**Results for point defects in crystals that contain molybdenum: substitution energy, change in volume per atom and distance to the site's neighbours**

Every value in the table below is a calculated one: VASP was used with LDA to obtain the substitution energy, change in volume per atom and distance to the site's neighbours of 6 point defects in crystals that contain molybdenum.

| crystal | crystal structure | defect | substitution energy (eV) | change in volume (%) | mean distance to neighbours (Å) |
|---|---|---|---|---|---|
| MoN | P6_3/mmc | V-doped, cell of 32 atoms | −1.4 | −0.8 | 2.1382 |
| WMoO6 | P4mm | Nb-doped, cell of 32 atoms | 0.0 | 1.0 | 1.9643 |
| MoSiC2 | P3m1 | N-doped, cell of 32 atoms | −2.2 | −0.3 | 1.9552 |
| TiAl3Mo3 | R3 | V-doped, cell of 35 atoms | 0.1 | −0.6 | 2.6934 |
| Al10WMo | P312 | Sn-doped, cell of 36 atoms | 1.0 | 1.3 | 2.8228 |
| WMoC2 | P-3m1 | S-doped, cell of 36 atoms | −0.5 | 1.9 | 2.3112 |

Crystals with a larger distance to the site's neighbours tend to have a higher substitution energy as well, although the trend is not strict. Look at V-doped MoN and Nb-doped WMoO6 to see that the rule is not strict: V-doped MoN has a larger distance to the site's neighbours (2.1382 Å against 1.9643 Å), but a lower substitution energy (−1.4 eV against 0.0 eV). Nb-doped WMoO6 and N-doped MoSiC2 have nearly the same distance to the site's neighbours, 1.9643 Å and 1.9552 Å, but clearly different values of substitution energy: 0.0 eV and −2.2 eV. Two conventions apply to the defects: they are neutral, and their energies are for atoms exchanged with the pure elements.